Here is a table of 11 crystals that contain cobalt with their elastic constant C33, elastic constant C13, elastic constant C12 and maximum zone-centre phonon frequency without LO shift, all calculated with MACE-MPA-0 in MACE.

```
crystal     structure  C33 (GPa)  C13 (GPa)  C12 (GPa)  max. phonon at Γ, no LO shift (cm⁻¹)
CoNiMo           I4mm      218.3        154        101                                 212.5
FeCo2Pt3       P4/mmm      295.7        177        111                                 236.4
MnCo4Ni3        P-4m2      273.5        138        129                                 242.3
Co3Cu2Pt3         R3m      302.2        122        155                                 242.7
TiCo3Ir3Mo      P-4m2      401.5        199        194                                 252.2
KGa9Co2        P6/mmm       81.8         34         53                                 300.7
CoSiGe       P6_3/mmc       61.2         50        294                                 329.1
CoPt2Si6        P-3m1      229.5        139        136                                 354.8
ScCoO3           R-3c      161.7         69        390                                 519.5
MgTiCo6C2      P4/mmm      344.6        112        111                                 614.0
Rb4CoAuC4       P-3m1      227.6          5         14                                1742.8
```

Comparing the elastic constant C13 with the elastic constant C12 across the table, no obvious trend shows up. At the top end of the elastic constant C12 column sits ScCoO3 with 390 GPa. At the bottom end sits Rb4CoAuC4 with 14 GPa.

These calculations do not show which of the crystals can be made in practice, and some are known only on paper.